In this exercise we examine 9 crystals of three elements. The table reports their effective electron mass and minimum direct gap, each calculated with LDA as implemented in ABINIT. The geometries were not optimized anew: they had been relaxed beforehand with PBEsol.

| crystal | electron mass (mₑ) | minimum direct gap (eV) |
|---|---|---|
| Al4SbAs3 (P3m1) | 0.129 | 0.474 |
| KInTe2 (I4/mcm) | 0.252 | 1.047 |
| RbInTe2 (I4/mcm) | 0.273 | 1.210 |
| MgZnSe2 (P3m1) | 0.119 | 1.454 |
| Ga3P2N (Cmc2_1) | 0.354 | 1.605 |
| BaTiO3 (P4mm) | 0.577 | 2.163 |
| B2CS (R3m) | 0.351 | 2.798 |
| BaZrO3 (cubic perovskite) | 0.474 | 3.321 |
| Cs5RbI6 (P-3m1) | 0.324 | 3.637 |

- Of the crystals in the table, Cs5RbI6 has the largest minimum direct gap, at 3.637 eV, and Al4SbAs3 the smallest, at 0.474 eV.
- On the whole, crystals with a larger effective electron mass also have a larger minimum direct gap.
- One exception is BaTiO3. Its effective electron mass of 0.577 mₑ exceeds the 0.324 mₑ of Cs5RbI6, while its minimum direct gap, at 2.163 eV, is smaller than that of Cs5RbI6, at 3.637 eV.
- KInTe2 and MgZnSe2 provide another counterexample. With 0.252 mₑ against 0.119 mₑ, KInTe2 has the larger effective electron mass of the two, but its minimum direct gap, 1.047 eV, is smaller than the value of 1.454 eV for MgZnSe2.